# Computed density of states near the Fermi level, volume per atom and density for a set of crystals of two elements

Calculated values of density of states near the Fermi level, volume per atom and density are reported here for 10 crystals of two elements. They were obtained with the unnamed code at the HSE06 level.

| crystal | DOS within 0.2 eV of the Fermi level (states/eV per atom) | volume per atom (Å³) | density (g/cm³) |
|---|---|---|---|
| Nb2W (I4/mmm) | 0.9 | 17.02 | 12.019 |
| Ru3Mo (P6_3/mmc) | 0.8 | 13.69 | 12.102 |
| AgPt2 (I4/mmm) | 0.8 | 15.87 | 17.374 |
| Ti3Ga (Cu3Au type) | 0.6 | 16.12 | 5.495 |
| Zr2C (CdI2 type) | 0.4 | 17.30 | 6.223 |
| Al2Ni (P2_1/m) | 0.3 | 13.38 | 4.659 |
| In2Pt (antifluorite) | 0.3 | 21.90 | 10.737 |
| CuAg2 (I4/mcm) | 0.3 | 16.31 | 9.480 |
| Cu7Au (Fm-3m) | 0.3 | 12.79 | 10.419 |
| Ag3Pd (I4/mmm) | 0.2 | 16.92 | 10.552 |

The values of volume per atom span the interval between 12.79 Å³, for Cu7Au, and 21.90 Å³, for In2Pt. No clear relation between the density and the volume per atom is apparent in this table. Density follows directly from the mean atomic mass and the volume per atom: dividing the former (in u) by the latter (in Å³) and multiplying by 1.6605 yields g/cm³. Although the density is nearly identical for Cu7Au (10.419 g/cm³) and Ag3Pd (10.552 g/cm³), their volumes per atom differ markedly, at 12.79 Å³ and 16.92 Å³.